### Point defects in crystals that contain germanium: calculated distance to the site's neighbours and density of states near the Fermi level

The table contains 8 point defects in crystals that contain germanium. For each crystal it shows the distance to the site's neighbours and density of states near the Fermi level, calculated with r2SCAN in VASP.

| crystal | crystal structure | defect | mean distance to neighbours (Å) | DOS within 0.4 eV of the Fermi level (states/eV per atom) |
|---|---|---|---|---|
| Ta6SiGe | Pm-3 | In-doped, cell of 32 atoms | 2.979 | 0.8 |
| Si2GeC | P3m1 | 12.5% B | 2.055 | 0.1 |
| Ge5C | I-4m2 | Al-doped, cell of 30 atoms | 2.529 | 0.1 |
| LaPd2Ge2 | I4/mmm | 25% Ga | 2.537 | 0.6 |
| Ta3SiGe5 | C2 | Zr-doped, cell of 27 atoms | 2.817 | 0.3 |
| Ni4Si3Ge | Amm2 | 8.33% Al | 2.419 | 0.3 |
| Si3Ge4Sn3C2 | Pmm2 | 12.5% As | 2.521 | 0.2 |
| Si5GeC4 | Imm2 | 25% B | 2.014 | 0.1 |

Crystals with a higher density of states near the Fermi level mostly have a larger distance to the site's neighbours as well. This is a tendency, not a strict rule. Ni4Si3Ge with 8.33% Al and Al-doped Ge5C do not follow this tendency. Ni4Si3Ge with 8.33% Al has the higher density of states near the Fermi level (0.3 states/eV per atom against 0.1 states/eV per atom), but its distance to the site's neighbours is smaller (2.419 Å against 2.529 Å).

The mean distance to the site's neighbours is 2.280 Å for the 4 crystals that contain carbon and 2.688 Å for the crystals that do not. Among these crystals, the distance to the site's neighbours ranges from 2.014 Å for Si5GeC4 with 25% B to 2.979 Å for In-doped Ta6SiGe.